This table covers 16 crystals that contain tantalum. Its columns give the Debye temperature and shear modulus. The numbers come from MACE-MPA-0 calculations run in MACE 0.3.16.

| crystal | structure | elastic Debye temperature (K) | shear modulus (GPa) |
|---|---|---|---|
| TaW5N6 | P3m1 | 281 | 50 |
| TaAlCoRh | P4mm | 385 | 85 |
| Ta2NbP3 | Pmc2_1 | 304 | 50 |
| TiTaGe2 | Pmm2 | 286 | 45 |
| TaB2 | P6_3/mmc | 699 | 236 |
| TaMoC2 | P-3m1 | 590 | 176 |
| Ta2AsP | P-6m2 | 400 | 112 |
| LiTa2AgO6 | R32 | 461 | 81 |
| Ta2Nb2CN3 | C2/m | 564 | 162 |
| TaCr3Si4 | R3 | 494 | 87 |
| Hf2Ta3C5 | I4/mmm | 592 | 226 |
| TaW2Si5Ge | Cm | 547 | 160 |
| TaMo5N6 | P3m1 | 291 | 33 |
| K6TaNbSe16 | C2 | 133 | 6 |
| Ta2WN3 | P3 | 338 | 74 |
| Ta2CuW | P4/mmm | 294 | 78 |

The Debye temperature and the shear modulus tend to move together. Where the Debye temperature is higher, the shear modulus is usually higher too. A few crystals may not follow this. The trend has exceptions, and TaMo5N6 and TaW5N6 are one example. TaMo5N6 has a higher Debye temperature than TaW5N6 (291 K versus 281 K). Still, the shear modulus of TaMo5N6 is lower (33 GPa versus 50 GPa). Take the 3 crystals that contain carbon. Their shear modulus averages 188 GPa. The other crystals average 84 GPa. Keep one limit in mind. These calculations do not show whether all of these crystals can be made. Some are known only on paper.